This table summarises the maximum atomic spin moment and mean nearest-neighbour distance of 10 crystals that contain nickel. The values are not measured but were calculated with r2SCAN in VASP.

\begin{tabular}{lrrr}
\hline
crystal & structure & max. spin moment of an atom (μB) & mean nearest-neighbour distance (Å) \\
\hline
Mg4Zn2CoNiF16 & P-1 & 2.77 & 1.9829 \\
NiSnO3 & R3c & 1.62 & 2.0381 \\
Li4NiRu3O8 & R-3m & 1.64 & 2.0712 \\
FeCo3Ni4B4 & Amm2 & 2.78 & 2.0834 \\
FeNi2Ir3Si3 & P3m1 & 2.46 & 2.3305 \\
Fe6Co5Ni & Cmmm & 3.04 & 2.4469 \\
Fe3CoNiPt & P4mm & 3.19 & 2.4861 \\
NiPd & P-3m1 & 0.87 & 2.4985 \\
MnCoNiPd & Pmm2 & 3.85 & 2.5237 \\
CoNi2Pt12 & I4/m & 2.26 & 2.7102 \\
\hline
\end{tabular}

The mean nearest-neighbour distance ranges from 1.9829 Å for Mg4Zn2CoNiF16 to 2.7102 Å for CoNi2Pt12. In these data, knowledge of the mean nearest-neighbour distance gives little indication of the maximum atomic spin moment. NiPd and MnCoNiPd have nearly the same mean nearest-neighbour distance, 2.4985 Å and 2.5237 Å, yet clearly different values of maximum atomic spin moment, 0.87 μB and 3.85 μB.